This table lists the volume per atom and density of 17 crystals that contain germanium, calculated with PET-OMat-S+D3(BJ) in UPET. The mean atomic mass is determined by the formula and is therefore independent of the method used.

| crystal | mean atomic mass (u) | volume per atom (Å³) | density (g/cm³) |
|---|---|---|---|
| Hg2GeO4 (Fddd) | 76.8 | 14.986 | 8.513 |
| HfGe2N4 (spinel) | 54.3 | 11.235 | 8.019 |
| Hf3Ge3N8 (P-6) | 61.8 | 14.657 | 7.003 |
| Ge3SnO8 (Immm) | 38.7 | 10.308 | 6.237 |
| In2Ge2O7 (C2/m) | 44.3 | 13.265 | 5.541 |
| La2GeI2 (R-3m) | 120.8 | 36.360 | 5.519 |
| ZnGeAs2 (Pna2_1) | 72.0 | 22.609 | 5.285 |
| Ge3N4 (P31c) | 39.1 | 12.547 | 5.179 |
| BaAg2GeS4 (I-42m) | 69.2 | 23.118 | 4.973 |
| WGeO5 (I4mm) | 48.1 | 16.524 | 4.830 |
| Rb3AuGe4 (Pmmn) | 93.0 | 31.973 | 4.829 |
| Cd2GeSnP4 (Fmm2) | 67.5 | 23.718 | 4.726 |
| CsGeI3 (P4/mbm) | 117.2 | 41.235 | 4.722 |
| GeO2 (P3_221) | 34.9 | 13.709 | 4.224 |
| GeSeS (I2_12_12_1) | 61.2 | 24.585 | 4.135 |
| GeF4 (I4/mmm) | 29.7 | 12.764 | 3.867 |
| Si4GeSnO12 (C2) | 27.5 | 13.456 | 3.398 |

Crystals with a larger volume per atom tend to have a higher mean atomic mass as well, although the relation is not strict. GeO2 and HfGe2N4 run against the tendency: with a volume per atom of 13.709 Å³ against 11.235 Å³, GeO2 has the larger volume per atom, whereas its mean atomic mass, 34.9 u against 54.3 u, is lower. Separating the 6 crystals that contain oxygen from the others gives mean values of the volume per atom of 13.708 Å³ and 23.164 Å³, respectively. Within the table, the volume per atom is largest for CsGeI3, at 41.235 Å³, and smallest for Ge3SnO8, at 10.308 Å³.